# Density of states near the Fermi level and maximum atomic spin moment computed for a set of crystals of two elements

This table holds the density of states near the Fermi level and maximum atomic spin moment for 12 crystals of two elements. None of it is measured: the numbers were computed with LDA, using Quantum ESPRESSO 7.5. The crystal structures were relaxed beforehand with rev-vdW-DF2, not with the method used for these values.

| crystal | structure | DOS within 0.2 eV of the Fermi level (states/eV per atom) | max. spin moment of an atom (μB) |
|---|---|---|---|
| FeCl2 | P-3m1 | 0.820 | 3.439 |
| FeCl2 | R-3m | 0.823 | 3.438 |
| FeCl2 | CdI2 type | 0.820 | 3.438 |
| FeBr2 | rutile | 1.333 | 3.429 |
| FeI2 | CdI2 type | 1.250 | 3.391 |
| CrTe2 | P-3m1 | 0.541 | 2.566 |
| CrS2 | CdI2 type | 0.746 | 2.046 |
| FeTe2 | P6_3/mmc | 0.760 | 1.797 |
| CrS2 | I-42d | 0.550 | 1.723 |
| FeI3 | P6_3/mcm | 0.980 | 1.103 |
| FeCl3 | P6_3/mcm | 0.720 | 0.939 |
| CuCl2 | Pnnm | 0.896 | 0.237 |

Plotting the maximum atomic spin moment against the density of states near the Fermi level for this set gives no clear pattern. The maximum atomic spin moment ranges from 0.237 μB for CuCl2 up to 3.439 μB for FeCl2 (P-3m1).